# Change in volume per atom and distance to the site's neighbours computed for a set of point defects in crystals that contain selenium

The change in volume per atom and distance to the site's neighbours given here for 14 point defects in crystals that contain selenium are results of PET-OMat-S calculations run in UPET.

| crystal | crystal structure | defect | change in volume (%) | mean distance to neighbours (Å) |
|---|---|---|---|---|
| Zn5SeS4 | R3m | Ga-doped, cell of 30 atoms | 0.53 | 2.41 |
| Zn3HgSeS3 | P3m1 | Li-doped, cell of 32 atoms | -2.49 | 2.43 |
| ZnCu2GeSe4 | I-4 | Al-doped, cell of 32 atoms | 0.67 | 2.45 |
| Cr2CdSe4 | spinel | Fe-doped, cell of 28 atoms | -2.12 | 2.48 |
| InAg2BSe4 | I-4 | Ga-doped, cell of 32 atoms | -1.61 | 2.49 |
| Rb2TeSe4 | C2/m | 16.7% Nb | 2.41 | 2.56 |
| Cd3Hg2Te3Se2 | R3m | 16.7% P | -3.36 | 2.61 |
| GeSnTeSe | Pmm2 | 25% Cu, −0.75% biaxial strain in the (001) plane | -0.61 | 2.64 |
| Mg2ZnSe2S | Cmc2_1 | Sb-doped, cell of 48 atoms | 1.30 | 2.68 |
| Cd3Hg3Se4S2 | P3m1 | 25% Sb | 2.33 | 2.85 |
| Li2Mg3As2Se | P4/mmm | 8.33% Sb | 1.81 | 2.86 |
| GeSn2Te2Se | P3m1 | Bi-doped, cell of 24 atoms | 0.14 | 2.88 |
| Mg3ZnSe4 | R-3m | 6.25% Br | 1.00 | 2.90 |
| Pb6Se5S | C2/m | 20% P | -3.26 | 2.94 |

Sorting by the change in volume per atom gives no clear order in the distance to the site's neighbours. The change in volume per atom ranges from -3.36 % for Cd3Hg2Te3Se2 with 16.7% P to 2.41 % for Rb2TeSe4 with 16.7% Nb. For the 3 crystals that contain magnesium, the mean change in volume per atom is 1.37 %, against -0.67 % for the rest.